**Density of states near the Fermi level and Fermi velocity for a set of crystals of three elements**

The table lists the density of states near the Fermi level and Fermi velocity of 10 crystals of three elements, calculated with SCAN in VASP. The geometries come from an earlier relaxation with LDA. No calculation is needed for the mean atomic mass: the formula gives it.

```
crystal	DOS within 0.2 eV of the Fermi level (states/eV per atom)	mean atomic mass (u)	mean Fermi velocity (×10⁵ m/s)
TaMoN2 (P-6m2)	0.53	76	3.6
La2ScV (Pmm2)	0.97	93	3.0
HfTaN2 (P-6m2)	0.31	97	5.1
La2ScHf (Pmm2)	1.48	125	2.0
AgAuSb2 (Cmmm)	0.37	137	12.6
WMoN2 (Pmm2)	0.49	77	5.9
LiVS2 (P-3m1)	0.41	31	3.1
La2ScTi (Pmm2)	1.37	93	1.8
La2ScTa (Pmm2)	1.13	126	2.7
HfMoN2 (P-6m2)	0.55	76	3.0
```

Crystals with a higher density of states near the Fermi level mostly have a lower Fermi velocity. The trend fails for TaMoN2 against LiVS2. With the higher density of states near the Fermi level (0.53 states/eV per atom against 0.41 states/eV per atom), TaMoN2 has the higher Fermi velocity (3.6 ×10⁵ m/s against 3.1 ×10⁵ m/s). Mean density of states near the Fermi level: 1.24 states/eV per atom for the 4 crystals that contain lanthanum, 0.44 states/eV per atom for the rest.